Here we have 8 point defects in crystals that contain cadmium, and for each one the maximum atomic spin moment, change in volume per atom, substitution energy and gap between filled and empty levels were calculated with r2SCAN+D3(BJ), using the unnamed code.

| crystal | crystal structure | defect | max. spin moment of an atom (μB) | change in volume (%) | substitution energy (eV) | gap between filled and empty levels (eV) |
|---|---|---|---|---|---|---|
| CdTe | P3_121 | V-doped, cell of 24 atoms | 2.743 | -3.7 | 0.46 | 0.9 |
| Mg4CdO5 | I4/m | Cu-doped, cell of 40 atoms | 0.657 | -2.1 | 0.79 | 1.1 |
| MgZnCdO3 | P3m1 | N-doped, cell of 36 atoms | 0.563 | 0.2 | 5.05 | 0.0 |
| CdCl2 | P-4m2 | In-doped, cell of 24 atoms | 0.251 | 0.7 | 1.10 | 0.2 |
| CdSiAs2 | I-42d | Ge-doped, cell of 32 atoms | 0.203 | 0.3 | 1.35 | 0.1 |
| CdCu2SiS4 | Pmn2_1 | Sb-doped, cell of 32 atoms | 0.181 | 3.3 | 2.76 | 0.2 |
| CdSn2O3 | C2/m | N-doped, cell of 36 atoms | 0.119 | 1.2 | 3.64 | 0.4 |
| Cd2SiGeO6 | R3 | Ga-doped, cell of 40 atoms | 0.071 | 1.6 | 4.61 | 0.0 |

Averaged over the 3 crystals that contain silicon, the gap between filled and empty levels is 0.1 eV. For the remaining ones it is 0.5 eV. If you sort by substitution energy, the gaps between filled and empty levels tend to drop as you go, so a higher substitution energy mostly goes with a smaller gap between filled and empty levels. The tendency does not hold for every pair. N-doped CdSn2O3 has the higher substitution energy (3.64 eV against 1.35 eV for Ge-doped CdSiAs2), yet its gap between filled and empty levels of 0.4 eV is larger than that of Ge-doped CdSiAs2, at 0.1 eV. All the defects are neutral, with energies taken for atoms exchanged with the pure elements.